The table lists distance to the site's neighbours, substitution energy, density of states near the Fermi level and change in volume per atom for 15 point defects in crystals that contain silicon, calculated with PBEsol in GPAW.

| crystal | crystal structure | defect | mean distance to neighbours (Å) | substitution energy (eV) | DOS within 0.4 eV of the Fermi level (states/eV per atom) | change in volume (%) |
|---|---|---|---|---|---|---|
| Si4Ge3C | R3m | Co-doped, cell of 32 atoms | 1.7898 | 0.933 | 0.185 | -2.42 |
| Si2Ge3Sn | P3m1 | B-doped, cell of 24 atoms | 2.1685 | 0.880 | 0.098 | -3.79 |
| NiSi2 | fluorite | As-doped, cell of 24 atoms | 2.4050 | 0.840 | 0.285 | 1.72 |
| MoSiC2 | P-4m2 | Sb-doped, cell of 32 atoms | 2.1590 | 0.785 | 0.589 | 1.03 |
| CoSi2 | R-3m | Fe-doped, −2.25% biaxial strain in the (111) plane, cell of 24 atoms | 2.2882 | 0.655 | 0.404 | 0.32 |
| Ti5Si3C | P6_3/mcm | Zr-doped, cell of 36 atoms | 2.6587 | 0.649 | 0.568 | 1.49 |
| NiSiAs | half-Heusler | Sn-doped, cell of 24 atoms | 2.5756 | 0.386 | 0.540 | 2.83 |
| Si5Ge2Sn | P3m1 | Al-doped, cell of 32 atoms | 2.4171 | 0.247 | 0.102 | 0.43 |
| SiGe2C | P3m1 | Al-doped, cell of 36 atoms | 1.9563 | 0.199 | 0.193 | -0.11 |
| Si7Ge | R3 | P-doped, −1.5% biaxial strain in the (0001) plane, cell of 32 atoms | 2.3419 | -0.139 | 0.195 | -0.18 |
| Ta3SiGe5 | C2 | Nb-doped, cell of 27 atoms | 2.7621 | -0.366 | 0.323 | 0.01 |
| Si2GeC | R3m | As-doped, cell of 32 atoms | 2.4171 | -0.372 | 0.161 | 6.20 |
| WSiGe | I4mm | Hf-doped, cell of 27 atoms | 2.7097 | -0.502 | 0.245 | 1.73 |
| BaSrSi4 | P2/m | La-doped, cell of 24 atoms | 3.1421 | -0.524 | 0.331 | -2.78 |
| WSi2 | I4/mmm | Mo-doped, −3.6% biaxial strain in the (001) plane, cell of 27 atoms | 2.5706 | -0.532 | 0.156 | -0.03 |

The highest substitution energy in the table belongs to Co-doped Si4Ge3C, at 0.933 eV. At the other end is Mo-doped WSi2, with -0.532 eV. Crystals with a higher substitution energy mostly have a smaller distance to the site's neighbours. As-doped NiSi2 and Al-doped SiGe2C go against this. The substitution energy is 0.840 eV for As-doped NiSi2 and 0.199 eV for Al-doped SiGe2C, while the distance to the site's neighbours is 2.4050 Å for As-doped NiSi2 and 1.9563 Å for Al-doped SiGe2C, so As-doped NiSi2 has the larger distance to the site's neighbours despite its higher substitution energy. The defects are neutral, and their energies refer to atoms exchanged with the pure elements.